Crystals of two elements compared by minimum direct gaps

For 12 crystals of two elements, the minimum direct gaps were calculated with G0W0@PBE in ABINIT, and the results are collected below. The crystal structures had been relaxed beforehand with a different method, r2SCAN+D3(BJ). The mean atomic mass needs no calculation of the crystal, since it follows from the formula alone.

| crystal | structure | mean atomic mass (u) | minimum direct gap (eV) |
|---|---|---|---|
| H2S | P4_2nm | 11 | 6.895 |
| SiH | P-3m1 | 15 | 3.231 |
| BeCl2 | CdI2 type | 27 | 8.673 |
| HBr | I4mm | 40 | 7.070 |
| SnS2 | CdI2 type | 61 | 2.838 |
| SnS2 | P6_3mc | 61 | 2.426 |
| BaS2 | Cmmm | 67 | 2.814 |
| HfS2 | CdI2 type | 81 | 2.970 |
| InSe | C2/m | 97 | 1.904 |
| HgS | P3_221 | 116 | 2.288 |
| HgBr2 | P4_2/nmc | 120 | 2.381 |
| HgSe | P3_221 | 140 | 1.452 |

On the whole, the mean atomic mass is lower where the minimum direct gap is larger, although the rule is not strict. One exception is HfS2, which has a larger minimum direct gap than SnS2 (P6_3mc) (2.970 eV against 2.426 eV) but a higher mean atomic mass (81 u against 61 u). BeCl2 and H2S also go against the tendency. With 8.673 eV for BeCl2 and 6.895 eV for H2S, BeCl2 has the larger minimum direct gap, and yet its mean atomic mass of 27 u is higher than that of H2S at 11 u. Among these crystals, HgSe has the smallest minimum direct gap, 1.452 eV, and BeCl2 the largest, 8.673 eV.